# Young's modulus, bulk modulus and mean nearest-neighbour distance for a set of crystals that contain tin

Listed below are 11 crystals that contain tin with their Young's modulus, bulk modulus and mean nearest-neighbour distance. The values were calculated in UPET 0.3.1 at the PET-OMAD-S+D3(BJ) level.

| crystal | Young's modulus (GPa) | bulk modulus (GPa) | mean nearest-neighbour distance (Å) |
|---|---|---|---|
| TiSnO4 (Cmmm) | 153.82 | 212.62 | 1.968 |
| Si7SnC8 (R3m) | 365.38 | 205.43 | 1.885 |
| Ge5SnC6 (P31m) | 315.94 | 174.83 | 1.978 |
| BaSnO3 (cubic perovskite) | 249.27 | 158.23 | 2.219 |
| SiGeSnN4 (Pm) | 172.48 | 156.49 | 1.808 |
| Si2Ge3SnN8 (Pm) | 181.96 | 154.46 | 1.786 |
| Si3Ge2SnN8 (Pm) | 186.86 | 148.21 | 1.774 |
| GeSn5C6 (P31m) | 221.44 | 139.25 | 2.077 |
| GeSnBi4Se8 (Cm) | 54.27 | 40.50 | 2.803 |
| CsRbSn2Cl6 (P4/mmm) | 27.97 | 26.22 | 2.935 |
| Cs2SnPbI6 (Pmc2_1) | 20.17 | 17.23 | 3.219 |

The highest Young's modulus in the table, 365.38 GPa, was found for Si7SnC8. The lowest, 20.17 GPa, was found for Cs2SnPbI6. The bulk modulus tended to follow the Young's modulus. Crystals whose Young's modulus was higher generally showed a higher bulk modulus.

One counterexample was GeSn5C6, whose Young's modulus of 221.44 GPa was higher than that of TiSnO4, at 153.82 GPa. Its bulk modulus, 139.25 GPa, was nevertheless lower than the 212.62 GPa found for TiSnO4. The 3 crystals that contain carbon had a mean Young's modulus of 300.92 GPa, the others one of 130.85 GPa. Some of these crystals exist only on paper, and calculations of this kind could not show whether all of them can be made.